### Crystals of space group P3m1, calculated elastic constant C44, Debye temperature and volume per atom

For 18 crystals of space group P3m1, elastic constant C44, Debye temperature and volume per atom were calculated with Stillinger-Weber, using LAMMPS.

| crystal | C44 (GPa) | elastic Debye temperature (K) | volume per atom (Å³) |
|---|---|---|---|
| Zn5CdSeS5 | 27.9 | 322.53 | 21.114 |
| Cd8Te4Se3S | 23.2 | 220.98 | 30.328 |
| CdHg2Te2Se | 15.7 | 162.05 | 31.866 |
| Zn8TeSe3S4 | 28.4 | 317.28 | 22.207 |
| Zn4Cd4Te5S3 | 23.2 | 233.72 | 27.261 |
| ZnCd3Te2Se2 | 22.0 | 220.66 | 29.342 |
| Hg3SeS2 | 20.0 | 188.96 | 26.072 |
| CdHg2Te2S | 16.7 | 170.58 | 30.572 |
| Cd2Hg2SeS3 | 26.4 | 241.47 | 25.699 |
| Hg4TeS3 | 18.5 | 173.76 | 26.934 |
| Hg4TeSeS2 | 17.5 | 165.41 | 27.730 |
| Cd6TeSe3S2 | 28.8 | 257.60 | 27.640 |
| Cd4TeSeS2 | 29.0 | 259.55 | 27.617 |
| Cd2Hg2Te3Se | 16.2 | 168.34 | 32.387 |
| Cd2HgTeS2 | 24.9 | 225.36 | 27.471 |
| ZnHgS2 | 22.9 | 254.39 | 22.314 |
| Cd4TeSe2S | 26.9 | 243.97 | 28.383 |
| Hg3TeSe2 | 15.3 | 152.77 | 29.916 |

The highest elastic constant C44 belongs to Cd4TeSeS2 (29.0 GPa), the lowest to Hg3TeSe2 (15.3 GPa). Where the Debye temperature is higher, the elastic constant C44 is usually higher too. ZnHgS2 does not fit this trend. Its Debye temperature is higher than that of Cd2HgTeS2 (254.39 K against 225.36 K), yet its elastic constant C44 is lower (22.9 GPa against 24.9 GPa). Zn5CdSeS5 is also an exception. Its Debye temperature is higher than that of Cd6TeSe3S2 (322.53 K against 257.60 K), yet its elastic constant C44 is lower (27.9 GPa against 28.8 GPa). With almost equal Debye temperature (257.60 K and 254.39 K), Cd6TeSe3S2 and ZnHgS2 still differ in elastic constant C44, at 28.8 GPa and 22.9 GPa.

These results say nothing about whether every listed crystal can be made, and some have never existed outside of paper.